**Table of density, mean nearest-neighbour distance and formation energy for crystals that contain tin**

Calculated density, mean nearest-neighbour distance and formation energy for 15 crystals that contain tin. Method: r2SCAN+SOC. Code: unnamed code.

```
crystal              density (g/cm³)  mean nearest-neighbour distance (Å)  formation energy (eV/atom)
Si2SnC5 (P3m1)                 4.452                               1.7472                      0.8202
Si5SnN8 (Pm)                   3.896                               1.7477                     -0.9351
Ti3SnC4 (P-43m)                4.657                               2.0649                     -0.0597
Si5SnAs8 (Pm)                  4.237                               2.3726                      0.1044
Cu2ZnSnSe4 (I-4)               5.633                               2.4400                     -0.4720
Si2Ge5Sn (P3m1)                4.760                               2.4435                      0.0625
V5Sn (Cmmm)                    7.156                               2.5507                     -0.0571
Sr4Sn2BiSbP4 (I4mm)            4.932                               2.6763                     -0.8389
Cu2Sn3 (P-3m1)                 7.617                               2.6843                      0.1700
ThCu2Sn2 (P4/nmm)              9.544                               2.7145                     -0.3688
AlCu2Sn3 (Fmm2)                7.382                               2.7562                      0.1482
AgPd2Sn (P4/mmm)              10.814                               2.8022                     -0.3100
AuSn (NiAs type)              11.503                               2.8268                     -0.1391
In7Au4Sn (P-43m)              10.063                               2.8358                     -0.3024
ThSn3 (Cu3Au type)             9.141                               3.3554                     -0.4151
```

Crystals with a higher density mostly have a larger mean nearest-neighbour distance too. Not without exceptions. AgPd2Sn and ThSn3 go against this. Density: 10.814 g/cm³ for AgPd2Sn, 9.141 g/cm³ for ThSn3. Mean nearest-neighbour distance: 2.8022 Å for AgPd2Sn, 3.3554 Å for ThSn3. So AgPd2Sn has the higher density but the smaller mean nearest-neighbour distance. Mean nearest-neighbour distance runs from 1.7472 Å for Si2SnC5 up to 3.3554 Å for ThSn3.